**Crystals that contain caesium: band gap, formation energy and density**

The table below lists the band gap, formation energy and density of 7 crystals that contain caesium, all calculated with revPBE in SIESTA. revPBE usually gives volumes slightly larger than measured, and so densities that are slightly too low.

```
crystal            band gap (eV)  formation energy (eV/atom)  density (g/cm³)
CsHg4As3 (P4/mmm)            0.0                      −0.251            8.529
CsAuF2 (R-3m)                0.6                      −1.519            7.154
CsCd4As3 (P4/mmm)            0.3                      −0.295            5.754
CsAgF2 (R-3m)                2.2                      −1.923            5.388
CsCuF2 (R-3m)                0.6                      −1.748            5.210
CsNaF2 (R-3m)                5.6                      −2.761            3.838
CsKF2 (R-3m)                 5.8                      −2.865            3.531
```

Sorted from the highest density to the lowest density, the list starts with CsHg4As3 at 8.529 g/cm³ and ends with CsKF2 at 3.531 g/cm³. A higher formation energy is usually found in the crystals with a higher density, although not in every case.

The tendency does not hold for CsAuF2 and CsCd4As3. The density of CsAuF2 is higher, 7.154 g/cm³ compared with 5.754 g/cm³, but its formation energy, −1.519 eV/atom, is lower than that of CsCd4As3, −0.295 eV/atom. Moving one element down its group gives the series CsCuF2 5.210 g/cm³, CsAgF2 5.388 g/cm³, CsAuF2 7.154 g/cm³, and the density increases at every step.